**Computed minimum direct gap, lattice parameter a and density, crystals with the cubic perovskite structure**

For 8 crystals with the cubic perovskite structure, the table shows minimum direct gap, lattice parameter a and density. These are results of r2SCAN calculations run in the unnamed plane-wave code. The mean atomic mass comes from the formula, not from the calculations.

\begin{tabular}{lrrrr}
\hline
crystal & minimum direct gap (eV) & a (Å) & mean atomic mass (u) & density (g/cm³) \\
\hline
RbCaF3 & 7.563 & 4.4496 & 36.5 & 3.441 \\
KSnI3 & 0.448 & 6.2161 & 107.7 & 3.723 \\
NaGeI3 & 0.379 & 5.8450 & 95.3 & 3.961 \\
CsSnBr3 & 0.686 & 5.8429 & 98.3 & 4.127 \\
CsGeBr3 & 0.749 & 5.5581 & 89.1 & 4.306 \\
CsPbBr3 & 2.048 & 5.9447 & 116.0 & 4.602 \\
CsPbF3 & 3.182 & 4.8326 & 79.4 & 5.843 \\
SrSnO3 & 3.032 & 4.0599 & 50.9 & 6.311 \\
\hline
\end{tabular}

As a rule, though with exceptions, a crystal with a larger lattice parameter a here also has a higher mean atomic mass. Not every pair follows the tendency. RbCaF3 has a larger lattice parameter a than SrSnO3 (4.4496 Å and 4.0599 Å), but its mean atomic mass is lower (36.5 u and 50.9 u). Along CsGeBr3 5.5581 Å, CsSnBr3 5.8429 Å, CsPbBr3 5.9447 Å only one element changes, moving down its group. Each step raises the lattice parameter a. KSnI3 has the largest lattice parameter a in the table, at 6.2161 Å, and SrSnO3 the smallest, at 4.0599 Å.